Below are the bulk modulus, shear modulus and volume per atom for 18 crystals of four elements. I computed every value with PET-OMat-S+D3(BJ) in UPET.

| crystal | structure | bulk modulus (GPa) | shear modulus (GPa) | volume per atom (Å³) |
|---|---|---|---|---|
| YGa2InN4 | I-4 | 140.5 | 50.53 | 13.96 |
| AlGa4As3P2 | R3m | 73.1 | 42.41 | 21.78 |
| Ga2CdSiAs4 | I-42m | 64.9 | 33.71 | 23.43 |
| Ga4B2Sb3As3 | P3m1 | 63.9 | 27.18 | 22.47 |
| Al3In2SbAs4 | R3m | 59.6 | 29.81 | 26.27 |
| LiYNCl | R3m | 58.8 | 27.94 | 15.77 |
| Zn2Cd2Se3S | Fmm2 | 58.0 | 20.59 | 24.65 |
| Zn4Te2SeS | P-42m | 56.0 | 24.52 | 24.50 |
| Cd3HgSeS3 | P3m1 | 55.3 | 15.54 | 26.23 |
| GaIn4Sb3As2 | Cm | 47.3 | 22.44 | 31.07 |
| TaCu3SeS3 | R3m | 45.5 | 26.74 | 20.11 |
| Cd4HgTe3Se2 | Imm2 | 42.6 | 12.34 | 32.28 |
| ZrHfSe3S | Cm | 38.0 | 27.13 | 23.74 |
| In5CuSe4S4 | Cmm2 | 35.3 | 17.99 | 25.80 |
| GeSn2Se5S | Cm | 34.0 | 16.10 | 24.14 |
| Bi4TeSeS4 | Cm | 30.4 | 16.96 | 27.45 |
| YTaBr7Cl | P1 | 11.2 | 5.02 | 32.14 |
| YTaBr5Cl3 | P1 | 10.9 | 4.73 | 31.23 |

As a rough rule, a higher shear modulus comes with a smaller volume per atom in these crystals. I note Al3In2SbAs4 as an exception. Against GeSn2Se5S, it has the higher shear modulus (29.81 GPa against 16.10 GPa), while its volume per atom is larger (26.27 Å³ against 24.14 Å³).